Here are 9 crystals that contain tin. The columns show band gap and effective hole mass. These are calculated values. The method is WC, and the program is GPAW. The crystal structures were relaxed beforehand with PBEsol. The mean atomic mass is known from the formula alone. The calculations do not produce it.

```
crystal           band gap (eV)  hole mass (mₑ)  mean atomic mass (u)
Si3Ge5Sn2 (C2)              0.5             0.1                 68.48
SiSnS3 (R3c)                0.8             0.3                 48.59
SiGeSn2O8 (Pmmm)            1.0             1.7                 38.84
Si2SnPbO8 (Imm2)            1.0             1.5                 42.51
Hf3SnSe8 (P-4)              1.2             1.4                107.16
TiSnPb2O6 (P4mm)            1.7             0.7                 67.70
SiGeSn2O6 (R3)              2.0             0.5                 43.41
ZrGe2SnO8 (C222)            2.1             3.4                 40.27
MgHfZnSnO6 (R3)             3.1             2.7                 48.29
```

There is a trend here. Where the effective hole mass is larger, the band gap is mostly larger as well. Not every pair fits. SiGeSn2O8 has the larger effective hole mass, 1.7 mₑ compared with 0.5 mₑ for SiGeSn2O6. Its band gap, 1.0 eV, is smaller than the 2.0 eV of SiGeSn2O6. Averages help here. The 5 crystals that contain silicon reach a mean effective hole mass of 0.8 mₑ. The rest give a mean of 2.0 mₑ. Among these crystals, ZrGe2SnO8 has the largest effective hole mass. Si3Ge5Sn2 has the smallest one.